**Oxygen interstitials, maximum gap near the Fermi level and defect formation energy**

The table lists maximum gap near the Fermi level and defect formation energy for 16 oxygen interstitials, all computed with r2SCAN in VASP 6.6.1.

```
crystal,crystal structure,defect,max. gap near the Fermi level (eV),defect formation energy (eV)
CdO,P4_2/mnm,"O interstitial, cell of 33 atoms",0.4,0.92
SrZnSbF,P4/nmm,"O interstitial, cell of 33 atoms",0.7,-2.06
ScAlIn3N5,R3m,"O interstitial, cell of 31 atoms",0.9,-0.95
MgZn5O6,P3m1,"O interstitial, cell of 37 atoms",1.3,1.67
ZnCdTe2,P-4m2,"O interstitial, cell of 33 atoms",1.4,-0.44
SiC,P3m1,"O interstitial, cell of 41 atoms",1.8,1.23
NbAlO4,Pbcn,"O interstitial, cell of 49 atoms",3.0,2.65
SnSiO4,C222_1,"O interstitial, cell of 25 atoms",3.1,1.58
TiZnO3,R-3,"O interstitial, cell of 41 atoms",3.2,1.94
Y2TaNbO8,C2,"O interstitial, cell of 25 atoms",3.8,1.51
MgZnSiO4,Imma,"O interstitial, cell of 29 atoms",3.8,1.61
ZrO2,Pca2_1,"O interstitial, cell of 25 atoms",4.0,7.33
KBe2BO3F2,R32,"O interstitial, cell of 37 atoms",4.7,2.26
HfGeO4,I4_1/a,"O interstitial, cell of 25 atoms",4.8,2.47
Al2O3,R-3c,"O interstitial, cell of 41 atoms",5.6,9.60
BPO4,I-4,"O interstitial, cell of 49 atoms",5.6,2.87
```

At 9.60 eV, the defect formation energy of the O interstitial in Al2O3 is the highest here. The defect formation energy of the O interstitial in SrZnSbF, -2.06 eV, is the lowest. The maximum gap near the Fermi level and the defect formation energy tend to move together: larger maximum gap near the Fermi level, higher defect formation energy.

One exception is the O interstitial in Y2TaNbO8. Its maximum gap near the Fermi level is larger than that of the O interstitial in NbAlO4 (3.8 eV vs 3.0 eV), but its defect formation energy is lower (1.51 eV vs 2.65 eV). Averaged over the 12 crystals that contain oxygen, the defect formation energy is 3.03 eV, against -0.56 eV for the rest.

The defects are neutral, and their energies are for atoms exchanged with the pure elements.